This table covers 14 crystals that contain gold. The columns give shear modulus and volume per atom, calculated with HSE06 in the unnamed plane-wave code.

```
crystal	structure	shear modulus (GPa)	volume per atom (Å³)
AuSn	NiAs type	22.1	23.0
InAuPd2	P4/mmm	56.0	16.6
SrCuAuGe2	I-4m2	41.6	20.1
Au4W	I4/m	35.8	16.9
AuSi	NiAs type	19.6	17.9
Au3N	ReO3 type	27.9	19.6
ScAuO2	R-3m	48.2	13.8
InAuSn	half-Heusler	18.3	24.5
InNiAuSn	P3m1	32.5	19.6
InNi2Au	P4/mmm	64.3	14.4
NbAu3	P4/mmm	45.9	17.4
AuPb	NiAs type	15.9	25.4
AlGaAu2O4	R-3m	70.0	11.6
BaAuSi2Ge	I4mm	51.5	21.3
```

Sorted by volume per atom, the crystals show a mostly falling shear modulus. A crystal with a larger volume per atom usually has a lower shear modulus. Compare BaAuSi2Ge and Au4W. For BaAuSi2Ge, the volume per atom is 21.3 Å³, for Au4W it is 16.9 Å³. So the volume per atom of BaAuSi2Ge is larger. But the shear modulus of BaAuSi2Ge, 51.5 GPa, is higher than that of Au4W, 35.8 GPa.